Calculated maximum atomic spin moment and density of states near the Fermi level of crystals of four elements

The table lists the maximum atomic spin moment and density of states near the Fermi level of 17 crystals of four elements. The values were calculated with vdW-DF-C09 in SIESTA. The geometries come from an earlier relaxation with PBEsol.

```
crystal     structure  max. spin moment of an atom (μB)  DOS within 0.2 eV of the Fermi level (states/eV per atom)
RbKCr2O3         R-3m                             3.186                                                      0.754
SrCaRu2O6       I-42m                             0.784                                                      0.731
MgCdCu2O4         R3m                             0.001                                                      0.713
ZrVSiC            R3m                             0.274                                                      0.689
HfVSiC            R3m                             0.340                                                      0.689
FeRuBi2O6          R3                             3.571                                                      0.632
MgCdCo2O4         R3m                             2.454                                                      0.624
FeRuSb2O6          R3                             3.560                                                      0.617
CoAgAu2Sn4       P2/m                             0.013                                                      0.579
RbKMn2O3         R-3m                             3.658                                                      0.539
Sr2RuSnO6        I4/m                             1.314                                                      0.486
AlRuBi2O6         R-3                             0.686                                                      0.445
TiNbCrN3         P3m1                             2.120                                                      0.404
ZnCuSn2O6          R3                             0.595                                                      0.399
NbCrSi3C5        P3m1                             1.319                                                      0.340
Ba2NbFeO6      P4/mmm                             3.288                                                      0.256
La2TiCoO6       Fm-3m                             0.878                                                      0.219
```

RbKMn2O3 has the largest maximum atomic spin moment in the table (3.658 μB). The smallest belongs to MgCdCu2O4 (0.001 μB). The density of states near the Fermi level does not follow the maximum atomic spin moment in any clear way here. The mean maximum atomic spin moment is 3.473 μB for the 3 crystals that contain iron. It is 1.259 μB for the rest.